### Calculated values of substitution energy, change in volume per atom and distance to the site's neighbours for oxygen-doped crystals

Using SevenNet-l3i5 in SevenNet 0.13.0, we calculate the substitution energy, change in volume per atom and distance to the site's neighbours for each of 12 oxygen-doped crystals. The table shows the values.

| crystal | crystal structure | defect | substitution energy (eV) | change in volume (%) | mean distance to neighbours (Å) |
|---|---|---|---|---|---|
| Si3N4 | P31c | O-doped, cell of 28 atoms | −0.656 | 0.380 | 1.8030 |
| NbN | NiAs type | O-doped, cell of 36 atoms | −0.884 | 0.052 | 2.2862 |
| Ta3CN2 | Cm | O-doped, cell of 36 atoms | −1.008 | −0.229 | 2.2884 |
| TaC | rock salt | O-doped, cell of 32 atoms | −1.090 | 0.101 | 2.3427 |
| AlN | P6_3/mmc | O-doped, cell of 48 atoms | −1.100 | −0.045 | 2.0447 |
| ThSiS | I4/mmm | O-doped, cell of 30 atoms | −1.181 | −1.703 | 2.7988 |
| Zr3HfCN3 | R3m | O-doped, cell of 32 atoms | −1.325 | −0.124 | 2.3536 |
| TiN | NiAs type | O-doped, cell of 36 atoms | −1.534 | 0.005 | 2.1690 |
| Al2PN | P3m1 | O-doped, cell of 36 atoms | −2.249 | 2.263 | 2.1500 |
| ZnGeN2 | R3m | O-doped, −0.8% biaxial strain in the (0001) plane, cell of 28 atoms | −2.698 | 0.539 | 2.0124 |
| Hf5C2N3 | R-3m | O-doped, cell of 30 atoms | −2.729 | −0.353 | 2.3384 |
| Zr3CN | R3c | O-doped, cell of 30 atoms | −3.081 | −0.749 | 2.3221 |

Sorting the rows by change in volume per atom shows that the distance to the site's neighbours mostly drops along the way, so a larger change in volume per atom tends to mean a smaller distance to the site's neighbours. The tendency does not hold for O-doped TaC and O-doped Ta3CN2. Although O-doped TaC has the larger change in volume per atom of the two, 0.101 % against −0.229 %, its distance to the site's neighbours of 2.3427 Å is larger than the 2.2884 Å of O-doped Ta3CN2. O-doped Si3N4 gives the smallest distance to the site's neighbours we find in this table, 1.8030 Å, while O-doped ThSiS gives the largest distance to the site's neighbours, 2.7988 Å.